Notes on films with (010) faces: surface energy and mean nearest-neighbour distance

Below are 12 films with (010) faces. For each, the surface energy and mean nearest-neighbour distance were calculated with MACE-MPA-0+D3(BJ), using MACE 0.3.16.

```
crystal          crystal structure    film  surface energy (J/m²)  mean nearest-neighbour distance (Å)
ZrTiPb2O6(010)                Amm2  12.0 Å                  1.009                                2.047
GaIn2Sb2As(010)                 Cm   9.0 Å                  0.600                                2.590
GaAlAs2(010)                    Cm   6.0 Å                  0.791                                2.436
LiTaO3(010)                   Cmcm  11.3 Å                  2.865                                1.896
Al4SbAs3(010)                   Cm   8.2 Å                  0.814                                2.459
Ga3SbP2(010)                  Imm2  12.2 Å                  1.004                                2.391
SnSiO4(010)                     Pc  16.0 Å                  0.797                                1.692
Zn4CdTeSe4(010)               Imm2   8.2 Å                  0.481                                2.472
SiGeO4(010)                   Cmmm  12.3 Å                  1.385                                1.810
ZnCdTe2(010)                    Cm   8.8 Å                  0.346                                2.671
Cd4Te2SeS(010)                  Cm   8.8 Å                  0.339                                2.623
TiPtSi(010)                   Pnma   9.5 Å                  2.954                                2.464
```

The surface energy spans a range from 0.339 J/m² for Cd4Te2SeS(010) to 2.954 J/m² for TiPtSi(010). Crystals with a higher surface energy tend to have a smaller mean nearest-neighbour distance. The rule is not strict. Not every pair follows this. TiPtSi(010) has a surface energy of 2.954 J/m², and SnSiO4(010) one of 0.797 J/m². The mean nearest-neighbour distance of TiPtSi(010) is larger, however, at 2.464 Å compared with 1.692 Å. On average, the surface energy is 0.389 J/m² for the 3 crystals that contain cadmium, and 1.358 J/m² for the rest.